Crystals of space group Cmc2_1 that contain nitrogen: band gap and mean nearest-neighbour distance

Listed here are 12 crystals of space group Cmc2_1 that contain nitrogen with their band gap and mean nearest-neighbour distance, as calculated with PBE in Quantum ESPRESSO. Unlike the other columns, the mean atomic mass comes from the formula and not from any calculation.

| crystal | band gap (eV) | mean atomic mass (u) | mean nearest-neighbour distance (Å) |
|---|---|---|---|
| Si2N2O | 4.9 | 20.0 | 1.6775 |
| Al2GaN3 | 3.2 | 27.6 | 1.9128 |
| AlGa2N3 | 2.5 | 34.7 | 1.9231 |
| NaGe2N3 | 2.3 | 35.0 | 1.9331 |
| LaTaN2F2 | 2.3 | 64.3 | 2.0911 |
| Ti2N2O | 2.1 | 27.9 | 1.8574 |
| Al3AsN2 | 1.9 | 30.6 | 2.0148 |
| Ti3N2O3 | 1.8 | 27.5 | 1.9320 |
| ScIn2N3 | 1.5 | 52.8 | 2.1305 |
| Ti2SN2 | 1.3 | 31.2 | 1.9841 |
| GaIn2N3 | 0.2 | 56.9 | 2.0716 |
| CuGe2N3 | 0.0 | 41.8 | 1.8875 |

Where one crystal has a larger mean nearest-neighbour distance than another, its mean atomic mass is usually higher too. The mean atomic mass of Al3AsN2 is lower than that of CuGe2N3 (30.6 u against 41.8 u), even though Al3AsN2 has the larger mean nearest-neighbour distance (2.0148 Å against 1.8875 Å).

I also find the tendency broken by Ti3N2O3 and Ti2N2O. The mean nearest-neighbour distance of Ti3N2O3 is larger, 1.9320 Å compared with 1.8574 Å for Ti2N2O, but its mean atomic mass is lower, at 27.5 u against 27.9 u. Of the crystals listed, ScIn2N3 has the largest mean nearest-neighbour distance, 2.1305 Å, and Si2N2O the smallest, 1.6775 Å.

Measured band gaps are usually larger than those calculated with PBE.